Calculated elastic constant C44 and mean nearest-neighbour distance for crystals with the rock-salt structure

Below are 11 crystals with the rock-salt structure. Their elastic constant C44 and mean nearest-neighbour distance come from calculations with PET-OMat-S, run in UPET.

```
crystal  C44 (GPa)  mean nearest-neighbour distance (Å)
NiH           66.7                               1.8564
SrTe          14.8                               3.3630
TlBr           3.5                               3.3861
MgSe          42.5                               2.7536
MgTe          29.9                               2.9861
TiN          133.0                               2.1271
LaAs          24.9                               3.0977
LuN          133.4                               2.3769
LuBi          16.0                               3.1222
GaAs           7.4                               2.6939
YN           122.4                               2.4520
```

The mean nearest-neighbour distance is largest for TlBr (3.3861 Å) and smallest for NiH (1.8564 Å). For most crystals here, the mean nearest-neighbour distance and the elastic constant C44 change in opposite directions. A larger mean nearest-neighbour distance usually comes with a lower elastic constant C44. LaAs and GaAs go against this tendency. LaAs has the larger mean nearest-neighbour distance of the two (3.0977 Å and 2.6939 Å), but its elastic constant C44 of 24.9 GPa is higher than that of GaAs, which is 7.4 GPa.